Computed net spin moment per atom and volume per atom for crystals of space group R3

The following table summarizes the net spin moment per atom and volume per atom calculated for 10 crystals of space group R3, where every calculation used PBE in VASP. Compared with measurement, PBE usually gives slightly larger volumes and thus slightly too low densities.

| crystal | net moment per atom (μB) | volume per atom (Å³) |
|---|---|---|
| TiAl3O6 | 0.1 | 9.3 |
| CoNi2SO6 | 0.3 | 9.7 |
| VCr2AlO6 | 0.8 | 9.7 |
| Li2NbOsO6 | 0.2 | 10.6 |
| Al3Co4Si | 0.2 | 11.8 |
| LaTi2SbO6 | 0.2 | 12.9 |
| Ga7Ni3Pd4 | 0.0 | 14.1 |
| V3InO6 | 0.2 | 23.2 |
| Sr14Fe3As12 | 0.4 | 29.2 |
| MnSnTe3 | 0.6 | 29.2 |

The net spin moment per atom does not follow the volume per atom in any evident way across this set.